### Density of states near the Fermi level, distance to the site's neighbours and change in volume per atom of point defects in crystals that contain arsenic

We consider 9 point defects in crystals that contain arsenic. Their density of states near the Fermi level, distance to the site's neighbours and change in volume per atom were calculated at the r2SCAN level with the unnamed plane-wave code and are listed in the table.

| crystal | crystal structure | defect | DOS within 0.4 eV of the Fermi level (states/eV per atom) | mean distance to neighbours (Å) | change in volume (%) |
|---|---|---|---|---|---|
| CuAsS | Pnma | 25% P | 0.078 | 2.3034 | −2.462 |
| Ga2AsN | R3m | Si-doped, cell of 28 atoms | 0.133 | 2.3138 | −0.883 |
| BaCu4As2 | R-3m | S-doped, cell of 28 atoms | 0.242 | 2.6878 | −0.653 |
| ThSc3As4 | Pm-3m | 12.5% Sn | 0.258 | 2.9275 | 2.422 |
| SrNiAgAs2 | I-4m2 | 25% P, +2% biaxial strain in the (001) plane | 0.354 | 2.3832 | −1.995 |
| ScIrAs | P-62m | 16.7% S | 0.385 | 2.6208 | 0.168 |
| In7Sb2As5 | C2/m | Sn-doped, cell of 28 atoms | 0.477 | 3.0227 | 0.094 |
| InAs | rock salt | P-doped, cell of 32 atoms | 0.524 | 2.7765 | −0.611 |
| Ti4As3 | I-43d | Mn-doped, cell of 28 atoms | 0.710 | 2.7318 | 0.291 |

Crystals with a larger change in volume per atom tend to have a larger distance to the site's neighbours as well, although the trend is not strict. An example that departs from the trend is ScIrAs with 16.7% S. Its change in volume per atom of 0.168 % lies above the −0.611 % of P-doped InAs, yet its distance to the site's neighbours is smaller: 2.6208 Å against 2.7765 Å.